Point defects in crystals that contain nitrogen: calculated change in volume per atom and distance to the site's neighbours

Calculations with VASP 6.6.1 at the PBEsol level supply the change in volume per atom and distance to the site's neighbours of the 16 point defects in crystals that contain nitrogen assembled in the table.

| crystal | crystal structure | defect | change in volume (%) | mean distance to neighbours (Å) |
|---|---|---|---|---|
| AlInBN3 | Cm | 5.56% Si | 7.920 | 2.50 |
| GaAlN2 | P3m1 | 25% O | 3.409 | 1.98 |
| Nb4Al2CN | P-3m1 | Bi-doped, cell of 32 atoms | 2.824 | 2.67 |
| YAlGaN3 | Cc | 25% Sn | 2.509 | 2.06 |
| TaNb3N4 | Imm2 | 8.33% Bi | 2.471 | 2.41 |
| AlGaB2N4 | P3m1 | Hg-doped, cell of 32 atoms | 2.430 | 2.10 |
| Fe4N | Pm-3m | 12.5% O | 2.308 | 1.89 |
| ZnGeN2 | R3m | Ag-doped, cell of 28 atoms | 1.622 | 2.16 |
| ZrHf5N6 | P-6m2 | 5.56% B | 1.075 | 2.28 |
| ZrHfN2 | C2/m | 12.5% C | 1.044 | 2.26 |
| Sc3Al2N5 | C2/m | C-doped, cell of 30 atoms | 0.744 | 2.16 |
| TiN | rock salt | Rh-doped, cell of 32 atoms | 0.555 | 2.14 |
| HfMoN2 | P-6 | 11.1% Zr | 0.114 | 2.11 |
| Nb2CN | P-3m1 | Ta-doped, +2% biaxial strain in the (0001) plane, cell of 36 atoms | 0.021 | 2.22 |
| ZrNb2CN2 | Immm | Hf-doped, cell of 30 atoms | −0.247 | 2.22 |
| Sc2Al3In2N7 | R3m | 16.7% Si | −1.797 | 1.97 |

Knowing the distance to the site's neighbours of a crystal in this set says little about its change in volume per atom, since the two vary without any evident pattern. The 4 crystals that contain niobium have a mean distance to the site's neighbours of 2.38 Å, compared with 2.13 Å for the remainder.